### Calculated density and volume per atom of crystals of space group P-3m1

This table holds density and volume per atom for 13 crystals of space group P-3m1. The calculations used PBE as implemented in VASP. Volumes from PBE are usually slightly larger than measured ones. Densities are therefore slightly too low.

\begin{tabular}{lrr}
\hline
crystal & density (g/cm³) & volume per atom (Å³) \\
\hline
SiSb & 4.26 & 29.20 \\
ScAl2Sb2As & 5.33 & 21.65 \\
Be3H2 & 1.42 & 6.81 \\
SiGe3Sn2 & 6.17 & 21.70 \\
Si2Ge3 & 4.79 & 19.02 \\
Na2CdS2 & 2.23 & 33.08 \\
HfSi2N2 & 6.70 & 13.03 \\
Be3Bi2 & 7.72 & 19.15 \\
Tl3S2 & 7.49 & 30.03 \\
InP2N3 & 5.28 & 11.47 \\
K2PtO2 & 4.74 & 21.39 \\
SiSn5 & 5.04 & 34.17 \\
NaBI2 & 4.09 & 29.20 \\
\hline
\end{tabular}

SiSn5 has the largest volume per atom, at 34.17 Å³. Be3H2 has the smallest volume per atom, at 6.81 Å³. In this set, the density does not follow the volume per atom in any clear way. We get density from the mean atomic mass over the volume per atom. For u and Å³, the factor 1.6605 converts the result to g/cm³.